Crystals of space group Pnma: mean nearest-neighbour distance, formation energy and density

This table holds calculated values of the mean nearest-neighbour distance, formation energy and density for 13 crystals of space group Pnma. All calculations used PET-OMAD-S and were run in UPET.

```json
[
  {"crystal": "AgAsS", "mean nearest-neighbour distance (Å)": 2.3264, "formation energy (eV/atom)": -0.054, "density (g/cm³)": 5.217},
  {"crystal": "CaMgSi", "mean nearest-neighbour distance (Å)": 2.8341, "formation energy (eV/atom)": -0.468, "density (g/cm³)": 2.299},
  {"crystal": "TiCu", "mean nearest-neighbour distance (Å)": 2.5411, "formation energy (eV/atom)": -0.066, "density (g/cm³)": 6.707},
  {"crystal": "LiMgN", "mean nearest-neighbour distance (Å)": 2.1007, "formation energy (eV/atom)": -0.715, "density (g/cm³)": 2.413},
  {"crystal": "SrLiSb", "mean nearest-neighbour distance (Å)": 2.9739, "formation energy (eV/atom)": -0.989, "density (g/cm³)": 4.521},
  {"crystal": "LiAgS", "mean nearest-neighbour distance (Å)": 2.3991, "formation energy (eV/atom)": -0.613, "density (g/cm³)": 4.560},
  {"crystal": "HfMoSi", "mean nearest-neighbour distance (Å)": 2.5676, "formation energy (eV/atom)": -0.746, "density (g/cm³)": 10.341},
  {"crystal": "PtSi", "mean nearest-neighbour distance (Å)": 2.4169, "formation energy (eV/atom)": -0.737, "density (g/cm³)": 12.462},
  {"crystal": "AlIr", "mean nearest-neighbour distance (Å)": 2.5222, "formation energy (eV/atom)": -0.598, "density (g/cm³)": 12.648},
  {"crystal": "VSi", "mean nearest-neighbour distance (Å)": 2.4079, "formation energy (eV/atom)": -0.505, "density (g/cm³)": 5.123},
  {"crystal": "Ru2P", "mean nearest-neighbour distance (Å)": 2.2698, "formation energy (eV/atom)": -0.458, "density (g/cm³)": 10.038},
  {"crystal": "GaAu", "mean nearest-neighbour distance (Å)": 2.6086, "formation energy (eV/atom)": -0.247, "density (g/cm³)": 12.777},
  {"crystal": "LiHgTe", "mean nearest-neighbour distance (Å)": 2.8495, "formation energy (eV/atom)": -0.446, "density (g/cm³)": 7.997}
]
```

No clear tendency links the mean nearest-neighbour distance to the formation energy in this table.